## Crystals of three elements: Young's modulus, Poisson's ratio, band gap and elastic constant C44

Each row is one of 12 crystals of three elements. The columns hold Young's modulus, Poisson's ratio, band gap and elastic constant C44. The values come from rVV10 calculations run in the unnamed plane-wave code.

```
crystal,Young's modulus (GPa),Poisson's ratio,band gap (eV),C44 (GPa)
Nb3SnS8 (P-3m1),66,0.2227,0.0,12.79
WMo3Te8 (P-6m2),66,0.2256,0.7,16.52
WMoSe4 (P-3m1),80,0.2364,0.8,14.14
NbW3Se8 (P-6m2),76,0.2508,0.0,12.52
Bi2Sb2S3 (R-3m),55,0.2741,0.0,25.06
In2Ge2S5 (P-3m1),49,0.2991,0.0,13.39
PtSn3Se8 (P-3m1),47,0.3020,0.0,10.23
Co3IrSi4 (R3),241,0.3138,0.0,90.19
CrCo2S4 (P-42m),41,0.3151,0.0,5.32
InSbSe3 (R3m),34,0.3499,0.4,8.82
AlSnTe3 (P-31m),22,0.3659,0.2,1.29
Sn3Te5Se (R3),24,0.4057,0.0,6.10
```

The Young's moduli mostly follow the elastic constants C44. A crystal with a higher elastic constant C44 usually has a higher Young's modulus. Compare Bi2Sb2S3 with NbW3Se8. The elastic constant C44 of Bi2Sb2S3, 25.06 GPa, is higher than the 12.52 GPa of NbW3Se8. The Young's modulus of Bi2Sb2S3, 55 GPa, is lower than the 76 GPa of NbW3Se8. This goes against the tendency. The elastic constant C44 ranges from 1.29 GPa for AlSnTe3 to 90.19 GPa for Co3IrSi4.